**Calculated band gap, surface energy, ionisation energy and electron affinity of films with (10-10) faces that contain oxygen**

I calculated the band gap, surface energy, ionisation energy and electron affinity of 6 films with (10-10) faces that contain oxygen with LDA, running VASP, and set out the values in the table below.

| crystal | crystal structure | film | band gap (eV) | surface energy (J/m²) | ionisation energy (eV) | electron affinity (eV) |
|---|---|---|---|---|---|---|
| CdO(10-10) | wurtzite | 6.2 Å | 0.594 | 0.921 | 6.2 | 5.622 |
| GaInO3(10-10) | P6_3/mmc | 8.6 Å | 1.256 | 1.197 | 6.4 | 5.156 |
| RbFeMo2O8(10-10) | P-3m1 | 9.7 Å | 0.550 | 1.806 | 5.3 | 4.754 |
| Al2GaInO6(10-10) | P-3m1 | 10.9 Å | 1.693 | 1.354 | 6.2 | 4.469 |
| Mg2ZnO3(10-10) | P-3m1 | 5.1 Å | 1.925 | 2.003 | 6.1 | 4.138 |
| SiO2(10-10) | R32 | 4.6 Å | 3.559 | 1.209 | 7.4 | 3.852 |

No crystal in the table exceeds SiO2(10-10) in band gap (3.559 eV), and none falls below RbFeMo2O8(10-10) (0.550 eV). A larger electron affinity goes, in most cases, with a smaller band gap. Consider CdO(10-10) and RbFeMo2O8(10-10). The electron affinity is 5.622 eV for CdO(10-10) and 4.754 eV for RbFeMo2O8(10-10), so CdO(10-10) has the larger electron affinity. Its band gap, however, is larger: 0.594 eV, as against 0.550 eV.